# Crystals that contain ruthenium and their density of states near the Fermi level, mean nearest-neighbour distance and formation energy

We report the density of states near the Fermi level, mean nearest-neighbour distance and formation energy of 15 crystals that contain ruthenium. The values were obtained from AM05 calculations in VASP 6.6.1.

```
crystal            DOS within 0.2 eV of the Fermi level (states/eV per atom)  mean nearest-neighbour distance (Å)  formation energy (eV/atom)
Al3Cu2Ru (P4/mmm)                                                        0.2                               2.5545                      −0.418
TaAlRu2 (P4/mmm)                                                         0.2                               2.6416                      −0.636
TiRu (CsCl type)                                                         0.3                               2.6335                      −0.726
PdRuSi4 (P4/mmm)                                                         0.4                               2.4377                      −0.367
Al3NiCuRu (Amm2)                                                         0.4                               2.5156                      −0.556
CoRuSi4 (P4/mmm)                                                         0.4                               2.3128                      −0.473
ThGa2Ru2 (I4/mmm)                                                        0.4                               2.5923                      −0.474
FeRuSi4 (P4/mmm)                                                         0.6                               2.3137                      −0.393
ZrRuAs (P-62m)                                                           0.6                               2.5891                      −0.915
Ta2CuRu (I4/mmm)                                                         0.7                               2.7410                      −0.050
V6RuGe (Pm-3)                                                            0.9                               2.4018                      −0.322
Ti3Ru4 (I4/mmm)                                                          1.0                               2.5604                      −0.226
TaNbIrRu5 (Pmm2)                                                         1.0                               2.7155                      −0.249
FeRu (P4/nmm)                                                            1.1                               2.4882                       0.111
NiRuGe (P4/nmm)                                                          1.3                               2.3971                      −0.141
```

Across the table, the formation energy spans from −0.915 eV/atom for ZrRuAs up to 0.111 eV/atom for FeRu. In most cases, the crystals with the higher density of states near the Fermi level also have the higher formation energy. ZrRuAs and Al3Cu2Ru run against this tendency. ZrRuAs has the higher density of states near the Fermi level of the two (0.6 states/eV per atom against 0.2 states/eV per atom), yet its formation energy is lower (−0.915 eV/atom against −0.418 eV/atom).